Calculated density of states near the Fermi level and defect formation energy for oxygen vacancies in crystals that contain oxygen

I ran PBEsol calculations in Quantum ESPRESSO for 8 oxygen vacancies in crystals that contain oxygen, and the table gives their density of states near the Fermi level and defect formation energy.

```
crystal     crystal structure                                                                defect  DOS within 0.4 eV of the Fermi level (states/eV per atom)  defect formation energy (eV)
ZrHfNb2O8                  Pm                   O vacancy (next to 2 Nb and 1 Zr), cell of 23 atoms                                                      0.416                           5.0
Sr2CaTa3O9             P4/mmm                             O vacancy (site 1 of 4), cell of 29 atoms                                                      0.275                           6.1
CuO                  P4_2/mmc  O vacancy, +1.5% biaxial strain in the (001) plane, cell of 31 atoms                                                      0.567                           0.9
BaNb3O6                   R3m                                           O vacancy, cell of 29 atoms                                                      0.447                           5.2
TiVO4                    Cmmm                    O vacancy (next to 2 Ti and 1 V), cell of 23 atoms                                                      0.483                           4.3
CsO2                   I4/mmm                                           O vacancy, cell of 23 atoms                                                      1.711                           0.5
Ru4Pb4O13               F-43m                             O vacancy (site 1 of 3), cell of 41 atoms                                                      0.556                           3.8
Zr3O                   P6_322                                           O vacancy, cell of 23 atoms                                                      0.738                           0.1
```

The highest defect formation energy in the table belongs to the O vacancy in Sr2CaTa3O9 (6.1 eV), the lowest to the O vacancy in Zr3O (0.1 eV). Where the density of states near the Fermi level is higher, the defect formation energy is mostly lower. The tendency does not hold for the O vacancy in BaNb3O6 and the O vacancy in ZrHfNb2O8. With 0.447 states/eV per atom against 0.416 states/eV per atom, the O vacancy in BaNb3O6 has the higher density of states near the Fermi level, but its defect formation energy, 5.2 eV, is higher than that of the O vacancy in ZrHfNb2O8, 5.0 eV. Although the O vacancy in CuO and the O vacancy in Ru4Pb4O13 match closely in density of states near the Fermi level (0.567 states/eV per atom against 0.556 states/eV per atom), their defect formation energy is clearly different (0.9 eV against 3.8 eV). For the neutral defects listed, the energies are given for atoms exchanged with the pure elements.